The elastic constant C12, Debye temperature, Young's modulus and formation energy of crystals of three elements

The table below gives the elastic constant C12, Debye temperature, Young's modulus and formation energy of 9 crystals of three elements. All values come from MACE-MPA-0 calculations carried out in MACE 0.3.16.

\begin{tabular}{lrrrrr}
\hline
crystal & structure & C12 (GPa) & elastic Debye temperature (K) & Young's modulus (GPa) & formation energy (eV/atom) \\
\hline
TaMo3N4 & P-3m1 & 293.66 & 644 & 491 & -0.5431 \\
Hf3W2N5 & R-3m & 236.29 & 384 & 256 & -1.0759 \\
Ta3NbRu4 & I4/mmm & 178.62 & 297 & 182 & -0.2995 \\
ZrVN2 & R-3m & 153.66 & 582 & 258 & -1.2995 \\
Ti3NbC4 & R-3m & 143.55 & 889 & 479 & -0.8097 \\
GaInO3 & R-3 & 139.08 & 483 & 189 & -1.8354 \\
MnFe3Co2 & P-3m1 & 107.88 & 476 & 220 & 0.0284 \\
Mg3AsP & P-3m1 & 60.01 & 274 & 40 & -0.5963 \\
Li3NbS4 & P-43m & 3.08 & 244 & 22 & -1.1530 \\
\hline
\end{tabular}

On the whole, the Young's modulus grows with the elastic constant C12, although the trend admits exceptions. Hf3W2N5 and Ti3NbC4 depart from the trend. With an elastic constant C12 of 236.29 GPa, Hf3W2N5 exceeds Ti3NbC4 (143.55 GPa), yet the Young's modulus of Hf3W2N5, 256 GPa, is lower than that of Ti3NbC4, 479 GPa. For the 3 crystals that contain nitrogen, the elastic constant C12 averages 227.87 GPa. The remaining crystals average 105.37 GPa.